The table below lists the bulk modulus and minimum optical phonon frequency of 10 crystals of space group Pm, all calculated with SevenNet-0 in SevenNet.

```
crystal      bulk modulus (GPa)  min. optical phonon at Γ (cm⁻¹)
Ga8Sb3As2P3                  53                               51
AlBSbAs                      69                               55
ZnBe3SeO3                    85                               80
HfCo2PdSi4                  145                               77
Zr2TiWSi4                   146                               86
HfCo2NiSi4                  152                               85
HfCo2PtSi4                  159                               64
Co2Ni2Si3Ge                 172                              117
NiPdRu2Si4                  180                               91
Ni2IrRuSi4                  190                              100
```

If we order the crystals by minimum optical phonon frequency, the bulk modulus mostly increases along the list as well. Not every pair follows this. Although ZnBe3SeO3 has a higher minimum optical phonon frequency than HfCo2PtSi4 (80 cm⁻¹ against 64 cm⁻¹), its bulk modulus is lower (85 GPa against 159 GPa). Splitting the table helps: the 7 crystals that contain silicon average 163 GPa in bulk modulus, while the others average 69 GPa. Looking down the bulk modulus column, the largest value belongs to Ni2IrRuSi4 (190 GPa) and the smallest to Ga8Sb3As2P3 (53 GPa). When one element is replaced by the one below it, the bulk modulus does not always change the same way (HfCo2NiSi4 152 GPa, HfCo2PdSi4 145 GPa, HfCo2PtSi4 159 GPa).